## Lattice parameter a and lattice parameter b in crystals of space group P1 that contain tellurium

Calculations with r2SCAN+D3(BJ), performed in the unnamed plane-wave code, provide the lattice parameter a and lattice parameter b of 7 crystals of space group P1 that contain tellurium, which are shown in the table.

| crystal | a (Å) | b (Å) |
|---|---|---|
| AsTeS2 | 4.7170 | 5.955 |
| BeCu2GeTeSe3 | 5.5595 | 5.598 |
| BeCu2GeTe3Se | 5.7764 | 5.799 |
| MgZnCd2TeSe3 | 6.0516 | 6.058 |
| Ti3Te4S2 | 6.2141 | 6.220 |
| AlGa3Te10 | 7.0409 | 8.336 |
| Al3GaTe10 | 7.1208 | 8.301 |

A larger lattice parameter b usually goes together with a larger lattice parameter a in this table. A case that does not fit is that of AsTeS2 and BeCu2GeTeSe3. The lattice parameter b is 5.955 Å for AsTeS2 and 5.598 Å for BeCu2GeTeSe3, and the lattice parameter a is 4.7170 Å and 5.5595 Å, so the crystal with the larger lattice parameter b here has the smaller lattice parameter a.

Little separates AsTeS2 and MgZnCd2TeSe3 in lattice parameter b (5.955 Å and 6.058 Å), but their lattice parameter a clearly differs, at 4.7170 Å and 6.0516 Å respectively. Among the crystals in the table, Al3GaTe10 has the largest lattice parameter a, at 7.1208 Å, and AsTeS2 the smallest, at 4.7170 Å.